**Mean nearest-neighbour distance, formation energy and density for a set of crystals of space group R3**

Here we give the mean nearest-neighbour distance, formation energy and density of 8 crystals of space group R3. The values come from MACE-MPA-0 calculations in MACE 0.3.16.

<table>
<tr><th>crystal</th><th>mean nearest-neighbour distance (Å)</th><th>formation energy (eV/atom)</th><th>density (g/cm³)</th></tr>
<tr><td>MgTi2GeO6</td><td>1.9554</td><td>−2.676</td><td>4.2</td></tr>
<tr><td>GdGa3O6</td><td>1.9879</td><td>−2.331</td><td>6.9</td></tr>
<tr><td>TaNbCu2O6</td><td>2.0115</td><td>−2.047</td><td>7.2</td></tr>
<tr><td>Zn4Si3GeO12</td><td>1.8512</td><td>−2.013</td><td>5.6</td></tr>
<tr><td>AlGa3In4O12</td><td>2.0190</td><td>−1.952</td><td>6.5</td></tr>
<tr><td>Co3RuSi4</td><td>2.3246</td><td>−0.606</td><td>7.1</td></tr>
<tr><td>Co3MoSi3Ge</td><td>2.3568</td><td>−0.396</td><td>7.3</td></tr>
<tr><td>Si7C</td><td>2.0959</td><td>0.273</td><td>2.7</td></tr>
</table>

- The mean nearest-neighbour distance ranges from 1.8512 Å for Zn4Si3GeO12 to 2.3568 Å for Co3MoSi3Ge.
- The table shows a trend. When the mean nearest-neighbour distance is larger, the formation energy is mostly higher too.
- Among the departures from this tendency is GdGa3O6. Its mean nearest-neighbour distance of 1.9879 Å exceeds the 1.8512 Å of Zn4Si3GeO12, whereas its formation energy (−2.331 eV/atom) is lower than the −2.013 eV/atom found for Zn4Si3GeO12.